### Table of maximum zone-centre phonon frequency without LO shift and volume per atom: crystals that contain tungsten

The maximum zone-centre phonon frequency without LO shift and volume per atom of 10 crystals that contain tungsten were computed with UPET 0.3.1, using PET-OMat-S, and are shown in the following table.

<table>
<tr><th>crystal</th><th>structure</th><th>max. phonon at Γ, no LO shift (cm⁻¹)</th><th>volume per atom (Å³)</th></tr>
<tr><td>NbW4Si7Ge3</td><td>Cm</td><td>386</td><td>14.39</td></tr>
<tr><td>WMoGe</td><td>R3m</td><td>250</td><td>16.00</td></tr>
<tr><td>Ru3WGe4</td><td>R3</td><td>292</td><td>15.01</td></tr>
<tr><td>NbWMoSi6</td><td>I4mm</td><td>416</td><td>14.01</td></tr>
<tr><td>WPb2O5</td><td>Pnma</td><td>835</td><td>15.16</td></tr>
<tr><td>Ti2Cu5AgW2</td><td>P4mm</td><td>275</td><td>14.44</td></tr>
<tr><td>TiNbWC2</td><td>R3m</td><td>618</td><td>12.27</td></tr>
<tr><td>Nb4W3</td><td>R3m</td><td>213</td><td>17.85</td></tr>
<tr><td>CrReW2O12</td><td>Imm2</td><td>1000</td><td>13.95</td></tr>
<tr><td>W3Mo5N8</td><td>Pmm2</td><td>607</td><td>10.15</td></tr>
</table>

As a rule, the volume per atom is smaller where the maximum zone-centre phonon frequency without LO shift is higher, though the rule is not strict. Compare WPb2O5 with NbW4Si7Ge3. The maximum zone-centre phonon frequency without LO shift of WPb2O5 is higher (835 cm⁻¹ against 386 cm⁻¹), while its volume per atom is larger (15.16 Å³ against 14.39 Å³), contrary to the tendency.